The density of states near the Fermi level and maximum atomic spin moment of 11 point defects in crystals that contain gold were computed in VASP 6.6.1 at the PBEsol level and are listed here.

```
crystal  crystal structure                                                defect  DOS within 0.4 eV of the Fermi level (states/eV per atom)  max. spin moment of an atom (μB)
FeAu7               I4/mmm                             V-doped, cell of 32 atoms                                                       0.74                              3.06
Fe6AuPt             P4/mmm  Fe vacancy (next to 8 Fe and 4 Pt), cell of 31 atoms                                                       1.04                              2.69
Na4MgAu               I422                            Mn-doped, cell of 24 atoms                                                       0.44                              4.04
TiAu2               I4/mmm                             V-doped, cell of 27 atoms                                                       0.71                              1.82
Co2AuSn               Pmmm       12.5% In, +1% biaxial strain in the (100) plane                                                       1.08                              0.56
Co3Au           Cu3Au type                   Au-on-Co antisite, cell of 32 atoms                                                       1.10                              1.74
Au                     fcc                                              12.5% Co                                                       0.72                              1.77
MnAu             CsCl type                   Mn-on-Au antisite, cell of 32 atoms                                                       0.68                              3.77
CuAu3               P4/mmm                            Fe-doped, cell of 32 atoms                                                       0.37                              2.98
Li2GaAu              F-43m                            Mn-doped, cell of 32 atoms                                                       0.33                              3.55
MnAuSn        half-Heusler                                                25% Zn                                                       0.35                              3.87
```

Where the density of states near the Fermi level is higher, the maximum atomic spin moment is usually smaller. The tendency fails for Mn-doped Na4MgAu and Mn-doped Li2GaAu. Although Mn-doped Na4MgAu has the higher density of states near the Fermi level, 0.44 states/eV per atom against 0.33 states/eV per atom, its maximum atomic spin moment of 4.04 μB is larger than the 3.55 μB of Mn-doped Li2GaAu. The Au-on-Co antisite in Co3Au has the highest density of states near the Fermi level, 1.10 states/eV per atom, while Mn-doped Li2GaAu has the lowest, 0.33 states/eV per atom.